Table of effective electron mass, mean nearest-neighbour distance and band gap for crystals of two elements

Here we compare 7 crystals of two elements. We calculate their effective electron mass, mean nearest-neighbour distance and band gap with r2SCAN+D3(BJ), using VASP. The mean atomic mass does not come from the calculations. It follows from the formula.

| crystal | structure | mean atomic mass (u) | electron mass (mₑ) | mean nearest-neighbour distance (Å) | band gap (eV) |
|---|---|---|---|---|---|
| C5Br4 | P2_1/c | 42 | 1.662 | 1.6114 | 2.1 |
| PF5 | P6_3/mmc | 21 | 0.693 | 1.5568 | 8.5 |
| HgCl | I4/mmm | 118 | 0.595 | 2.4579 | 2.7 |
| KH | rock salt | 20 | 0.521 | 2.8021 | 3.9 |
| InBr3 | C2/m | 89 | 0.405 | 2.6920 | 3.0 |
| Na2S | rutile | 26 | 0.335 | 2.6633 | 2.5 |
| TeI | C2/m | 127 | 0.320 | 2.8993 | 0.9 |

Crystals with a larger mean nearest-neighbour distance mostly have a smaller effective electron mass. Compare KH and Na2S. The mean nearest-neighbour distance of KH is larger, 2.8021 Å against 2.6633 Å, but its effective electron mass is larger: 0.521 mₑ against 0.335 mₑ. Of all entries, TeI shows the largest mean nearest-neighbour distance (2.8993 Å), while PF5 shows the smallest mean nearest-neighbour distance (1.5568 Å).